# Table: density, basal-plane Drude plasma energy, bulk modulus and c-axis product of resistivity and mean free path for crystals that contain iridium

For 13 crystals that contain iridium, the density, basal-plane Drude plasma energy, bulk modulus and c-axis product of resistivity and mean free path were computed with PBE in VASP 6.6.1. The table shows them.

```
crystal            density (g/cm³)  basal-plane Drude plasma energy (eV)  bulk modulus (GPa)  c-axis product of resistivity and mean free path (×10⁻¹⁶ Ω m²)
PtIr (P4/mmm)                21.36                                  8.13              297.76                                                            3.64
PdIr (P4/mmm)                16.76                                  7.51              254.66                                                            4.92
NiIr (P4/mmm)                16.34                                  7.39              273.54                                                            5.16
CuIr (P4/nmm)                15.86                                  4.68              212.02                                                           11.35
AgIr (P4/nmm)                15.50                                  5.24              164.88                                                           19.74
AlIr (CsCl type)             13.27                                  4.31              231.81                                                           23.34
Al3RhIr2 (P4/mmm)            11.52                                  4.29              218.67                                                           24.53
Al3RhIr2 (P-3m1)             11.51                                  4.55              218.49                                                           19.74
AlCo2Ir (P4/mmm)             11.40                                  5.15              199.76                                                           13.94
Al2RhIr (P4/mmm)             10.64                                  4.56              213.16                                                           20.71
Al3Rh2Ir (P-3m1)              9.75                                  4.72              207.72                                                           17.20
Al2CuIr (P4/mmm)              9.50                                  4.99              165.10                                                            8.90
Al4CuIr (I422)                6.53                                  6.06              128.26                                                           15.61
```

Crystals with a higher density mostly have a higher bulk modulus as well, though not without exceptions. Compare AgIr with Al2RhIr: density 15.50 g/cm³ against 10.64 g/cm³, bulk modulus 164.88 GPa against 213.16 GPa. The density of AgIr is higher, and still its bulk modulus is lower.

For the 3 crystals that contain copper, the bulk modulus averages 168.46 GPa. The remaining crystals average 228.04 GPa. The bulk modulus ranges from 128.26 GPa for Al4CuIr to 297.76 GPa for PtIr. Along NiIr 273.54 GPa, PdIr 254.66 GPa, PtIr 297.76 GPa, where only one element moves down a group, the bulk modulus does not change in one direction.